Shear modulus and mean nearest-neighbour distance were calculated for 14 crystals of the Cu3Au type with MACE-MPA-0 in MACE 0.3.16 and are collected below.

```
crystal,shear modulus (GPa),mean nearest-neighbour distance (Å)
PtMo3,80.33,2.809
Al3In,14.90,2.987
Ir3Si,125.88,2.706
Li3Cd,10.45,2.964
TiZn3,62.51,2.779
Ag3Au,27.19,2.940
GaPt3,63.81,2.788
Au3Pd,33.27,2.905
Ag3Pd,36.32,2.900
InPt3,59.25,2.868
AlNi3,75.22,2.518
AgPd3,43.09,2.828
TaHg3,38.38,3.059
Cu3Pd,56.00,2.634
```

Crystals with a higher shear modulus mostly have a smaller mean nearest-neighbour distance. PtMo3 vs Cu3Pd: the shear modulus of PtMo3 is higher (80.33 GPa vs 56.00 GPa), its mean nearest-neighbour distance larger (2.809 Å vs 2.634 Å). Contrary to the trend.

Of all entries, TaHg3 has the largest mean nearest-neighbour distance and AlNi3 the smallest (3.059 Å and 2.518 Å). Group series Cu3Pd 2.634 Å, Ag3Pd 2.900 Å, Au3Pd 2.905 Å: mean nearest-neighbour distance goes up at each step.